### Worked example: elastic constant C13, elastic constant C11, Debye temperature and elastic constant C33 of crystals of three elements

This table gives calculated values of elastic constant C13, elastic constant C11, Debye temperature and elastic constant C33 for 9 crystals of three elements. The calculations were done with PET-OMAD-S in UPET 0.3.1.

```json
[
  {"crystal": "ZnAl2Te4 (P-42m)", "C13 (GPa)": 25.41, "C11 (GPa)": 53.62, "elastic Debye temperature (K)": 215.8, "C33 (GPa)": 52.74},
  {"crystal": "Sn4TeS3 (R-3m)", "C13 (GPa)": 47.06, "C11 (GPa)": 84.08, "elastic Debye temperature (K)": 229.1, "C33 (GPa)": 66.19},
  {"crystal": "LiYSe2 (R-3m)", "C13 (GPa)": 21.60, "C11 (GPa)": 92.22, "elastic Debye temperature (K)": 281.4, "C33 (GPa)": 70.07},
  {"crystal": "Ge4SnPb (I-4m2)", "C13 (GPa)": 38.41, "C11 (GPa)": 82.04, "elastic Debye temperature (K)": 206.9, "C33 (GPa)": 70.08},
  {"crystal": "SrRu2P2 (I4/mmm)", "C13 (GPa)": 48.55, "C11 (GPa)": 239.06, "elastic Debye temperature (K)": 370.7, "C33 (GPa)": 78.16},
  {"crystal": "YTlS2 (R-3m)", "C13 (GPa)": 32.96, "C11 (GPa)": 88.50, "elastic Debye temperature (K)": 244.6, "C33 (GPa)": 88.67},
  {"crystal": "SrPdTe (I4_1md)", "C13 (GPa)": 47.29, "C11 (GPa)": 87.71, "elastic Debye temperature (K)": 205.4, "C33 (GPa)": 131.86},
  {"crystal": "Hf3AlB8 (P6/mmm)", "C13 (GPa)": 126.33, "C11 (GPa)": 523.14, "elastic Debye temperature (K)": 673.3, "C33 (GPa)": 350.40},
  {"crystal": "Zr3Hf2N5 (R-3m)", "C13 (GPa)": 186.59, "C11 (GPa)": 429.11, "elastic Debye temperature (K)": 550.6, "C33 (GPa)": 378.95}
]
```

Of the crystals in the table, Hf3AlB8 has the highest Debye temperature, at 673.3 K, and SrPdTe has the lowest, at 205.4 K. In most cases, a crystal whose elastic constant C11 is higher also has a higher Debye temperature. Compared with ZnAl2Te4, SrPdTe has the higher elastic constant C11 (87.71 GPa against 53.62 GPa), yet its Debye temperature of 205.4 K is lower than the 215.8 K of ZnAl2Te4. Averaged over the 3 crystals that contain tellurium, the Debye temperature is 216.8 K, compared with 387.9 K for the remaining crystals.